Calculated band gaps across crystals that contain sodium

For 10 crystals that contain sodium, we calculated band gaps with GLLB-SC as implemented in GPAW 26.7.0, and the results are collected below. The structures used here had already been relaxed with PBEsol. The mean atomic mass in the table is not a calculated result: it follows directly from the chemical formula.

| crystal | mean atomic mass (u) | band gap (eV) |
|---|---|---|
| NaBr (rock salt) | 51.45 | 7.899 |
| NaPN2 (I-42d) | 20.49 | 7.765 |
| NaScO2 (R-3m) | 24.99 | 7.337 |
| NaZnSiHO4 (P2_12_12_1) | 22.68 | 6.696 |
| NaC (I4_1/acd) | 17.50 | 6.353 |
| KNaSe (Pnma) | 47.02 | 4.996 |
| NaNbO3 (R3c) | 32.78 | 4.988 |
| Na2S (P6_3/mmc) | 26.01 | 4.521 |
| NaNbO3 (P4/mbm) | 32.78 | 3.851 |
| NaCuO (I4/mmm) | 34.18 | 3.267 |

Of all entries, NaBr has the largest band gap, at 7.899 eV, and NaCuO the smallest, at 3.267 eV. In this table, the mean atomic mass and the band gap show no clear relation to each other.